The workflow computed formation energy, density and mean nearest-neighbour distance for 11 crystals that contain niobium. It used SevenNet-0 as the method and SevenNet 0.13.0 as the program. The results are collected in the following table. The mean atomic mass is not a calculated result. It follows directly from the chemical formula.

| crystal | structure | formation energy (eV/atom) | mean atomic mass (u) | density (g/cm³) | mean nearest-neighbour distance (Å) |
|---|---|---|---|---|---|
| Nb2W | P-3m1 | -0.113 | 123.2 | 11.685 | 2.82 |
| NbSi6C7 | R3m | -0.223 | 24.7 | 3.732 | 1.90 |
| Li2TaNbP2I2 | P-6m2 | -0.561 | 75.4 | 6.329 | 2.59 |
| ZrNb2C3 | P-3m1 | -0.664 | 52.2 | 7.248 | 2.28 |
| Nb5B6 | Cmmm | -0.800 | 48.1 | 7.303 | 2.11 |
| Nb3AsP2 | Imm2 | -0.839 | 69.3 | 6.809 | 2.54 |
| TaNbMoP3 | Amm2 | -0.840 | 77.1 | 8.286 | 2.49 |
| Zr2NbN3 | P-6 | -1.244 | 52.9 | 6.843 | 2.19 |
| NbInPb2O6 | P4/mmm | -1.705 | 71.8 | 8.270 | 2.19 |
| Sr2NbRuO6 | C2/m | -2.392 | 46.5 | 5.941 | 2.13 |
| HfNb3O8 | Pmmm | -2.696 | 48.8 | 6.510 | 2.06 |

The density is highest for Nb2W (11.685 g/cm³) and lowest for NbSi6C7 (3.732 g/cm³). As a rule, the mean atomic mass is higher in crystals whose density is higher.

The tendency does not hold for every pair. For Nb5B6, the density is higher than for Li2TaNbP2I2 (7.303 g/cm³ and 6.329 g/cm³), but the mean atomic mass is lower (48.1 u and 75.4 u). Li2TaNbP2I2 has the heavier atoms of the two, yet it is less dense than Nb5B6. The reason is that its atoms take up more room. Its volume per atom is 19.79 Å³, against 10.94 Å³ for Nb5B6.